# Calculated distance to the site's neighbours and change in volume per atom for point defects in crystals that contain antimony

The table lists distance to the site's neighbours and change in volume per atom for 7 point defects in crystals that contain antimony. All values were calculated at the vdW-DF-cx level with SIESTA.

```
crystal	crystal structure	defect	mean distance to neighbours (Å)	change in volume (%)
Sb	R-3m	6.25% Ge	2.81	-2.0
Al4GaSb5	Imm2	10% Te	2.77	1.1
In2SbP	Pmm2	12.5% Te	2.91	1.0
Li2RuSb2	Cmcm	25% Sn	3.11	-0.4
SrCu2Sb2	P4/nmm	25% Bi	2.72	2.2
In4Sb2AsP	R3m	6.25% Si, −0.5% biaxial strain in the (0001) plane	2.50	-1.1
Al3InSb4	P-43m	12.5% Ge	2.55	-2.4
```

Among the crystals listed, change in volume per atom is largest for SrCu2Sb2 with 25% Bi and smallest for Al3InSb4 with 12.5% Ge, with 2.2 % and -2.4 % respectively. No clear dependence of distance to the site's neighbours on change in volume per atom is apparent in these data.